# Degree of spin polarisation near the Fermi level, net spin moment per atom and density of states near the Fermi level of crystals of space group P4mm

For 7 crystals of space group P4mm, the degree of spin polarisation near the Fermi level, net spin moment per atom and density of states near the Fermi level were calculated with vdW-DF-C09 using SIESTA, and the results are collected in the table. All structures used here had first been relaxed with PBEsol.

| crystal | degree of spin polarisation (%) | net moment per atom (μB) | DOS within 0.2 eV of the Fermi level (states/eV per atom) |
|---|---|---|---|
| MnCoNiPd | 63.42 | 1.609 | 1.03 |
| MnCoPdPt | 59.53 | 1.591 | 0.93 |
| CoNiCu2 | 52.67 | 0.501 | 0.72 |
| CoCu2Pt | 42.32 | 0.456 | 0.67 |
| MnFeCoPd | 39.02 | 1.655 | 1.16 |
| Mn2Ni3Pt3 | 17.15 | 1.135 | 1.02 |
| AlCoCu2 | 7.56 | 0.041 | 0.53 |

The net spin moment per atom ranged from 0.041 μB for AlCoCu2 to 1.655 μB for MnFeCoPd, so these two crystals had the smallest and the largest net spin moment per atom in the set. On the whole, the net spin moment per atom was larger where the density of states near the Fermi level was higher, although the tendency was not strict. Comparing Mn2Ni3Pt3 with MnCoPdPt went against the tendency: the density of states near the Fermi level of Mn2Ni3Pt3 was higher (1.02 states/eV per atom against 0.93 states/eV per atom), yet its net spin moment per atom was smaller (1.135 μB against 1.591 μB). Averaged over the 3 crystals that contain copper, the net spin moment per atom was 0.333 μB. For the other crystals, the mean was 1.498 μB.